## Table of maximum shift of a host atom, density of states near the Fermi level and outward shift of the neighbours for point defects in crystals that contain tungsten

I calculated the maximum shift of a host atom, density of states near the Fermi level and outward shift of the neighbours of 6 point defects in crystals that contain tungsten with PBE, using CP2K, and collected the results in the following table.

```
crystal	crystal structure	defect	max. shift of a host atom (Å)	DOS within 0.4 eV of the Fermi level (states/eV per atom)	mean outward shift of neighbours (Å)
NbWS4	–	S vacancy (next to 1 Nb and 2 W), sheet, cell of 35 atoms	0.5	0.364	0.178
Cr2WP3	P-6m2	P vacancy (next to 6 Cr), cell of 23 atoms	0.1	0.756	0.051
WMoSi3Ge	P4mm	Ge-on-Mo antisite, cell of 24 atoms	0.1	0.305	0.066
NbW2CN2	P3m1	W vacancy (next to 3 C and 3 N), cell of 23 atoms	0.1	0.313	0.066
WSiGe	I4mm	W-on-Ge antisite, cell of 27 atoms	0.1	0.327	-0.025
TaWMo	P3m1	Mo-on-Ta antisite, cell of 27 atoms	0.0	0.492	-0.022
```

Crystals with a larger outward shift of the neighbours tended to have a larger maximum shift of a host atom as well. An exception to this was the Mo-on-Ta antisite in TaWMo: its outward shift of the neighbours (-0.022 Å) was larger than that of the W-on-Ge antisite in WSiGe (-0.025 Å), but its maximum shift of a host atom (0.0 Å) was smaller than that of the W-on-Ge antisite in WSiGe (0.1 Å).